Data for crystals of space group Pm: shear modulus and lattice parameter b

The table lists the shear modulus and lattice parameter b of 9 crystals of space group Pm, calculated with LDA in CP2K.

```
crystal      shear modulus (GPa)  b (Å)
CdSnTeSe                      21   4.20
Si6SnC                        68   3.71
Al2Ga2SbAs3                   41   4.06
Cd4Te2SeS                     15   4.37
Al2In2SbP3                    34   4.09
HgSnTeSe                      16   4.12
Si7Ge                         64   3.81
Si7Sn                         57   3.88
ZnSnTeSe                      17   4.15
```

A higher shear modulus mostly goes with a smaller lattice parameter b in these crystals. Counter to this, CdSnTeSe combines a higher shear modulus than HgSnTeSe (21 GPa against 16 GPa) with a larger lattice parameter b (4.20 Å against 4.12 Å).